Crystals of space group P4/mmm: band gaps

For 10 crystals of space group P4/mmm, the band gaps were calculated with TPSS using VASP, and the results are given below. The crystal structures had been relaxed with PBE before these calculations. The column for mean atomic mass was derived from the chemical formula, not calculated.

```
crystal    band gap (eV)  mean atomic mass (u)
LaYAl2O6           3.137                 37.78
SrCaTi2O6          1.921                 31.94
LiLaSn2O6          1.604                 47.93
NaLaSn2O6          1.516                 49.53
KLaSn2O6           1.333                 51.14
La2AlFeO6          0.000                 45.66
ZrNbC2             0.000                 52.04
FeNi               0.000                 57.27
SrCo2AsP           0.000                 62.28
Mn6GaInC2          0.000                 53.82
```

A larger band gap generally went together with a lower mean atomic mass. KLaSn2O6 was an exception when compared with La2AlFeO6. Its band gap was larger, 1.333 eV against 0.000 eV, and yet its mean atomic mass was higher, 51.14 u against 45.66 u. Of the entries, 6 contain oxygen. Their mean band gap was 1.585 eV, compared with 0.000 eV for the others.